The table lists the lattice parameter a and elastic constant C12 of 9 crystals of space group R3, which we calculate with rigid-ion Morse in LAMMPS.

```
crystal          a (Å)  C12 (GPa)
ZrMn2SnO6       5.4024      106.0
MgZnGe2O6       4.9478      147.9
TiCoNiSnO6      5.1839      122.1
MgZnSn2O6       5.2659      115.1
Mg2Zn2Ge3SnO12  5.0309      142.5
MgZn5O6         5.6400      135.5
Mg3ZnSi2Sn2O12  5.0687      139.0
Mg2Zn2GeSn3O12  5.1895      124.7
MgZnSi2O6       4.8082      160.0
```

A higher elastic constant C12 tends to go with a smaller lattice parameter a in this set. MgZn5O6 and TiCoNiSnO6 run against this tendency: MgZn5O6 has the higher elastic constant C12 of the two (135.5 GPa against 122.1 GPa), yet its lattice parameter a, 5.6400 Å, is larger than that of TiCoNiSnO6, 5.1839 Å. Going down the group in MgZnSi2O6 4.8082 Å, MgZnGe2O6 4.9478 Å, MgZnSn2O6 5.2659 Å, the lattice parameter a increases every time. Of all entries, MgZn5O6 has the largest lattice parameter a, at 5.6400 Å, and MgZnSi2O6 has the smallest, at 4.8082 Å. These results leave open whether all of the crystals can be made. Several exist only on paper.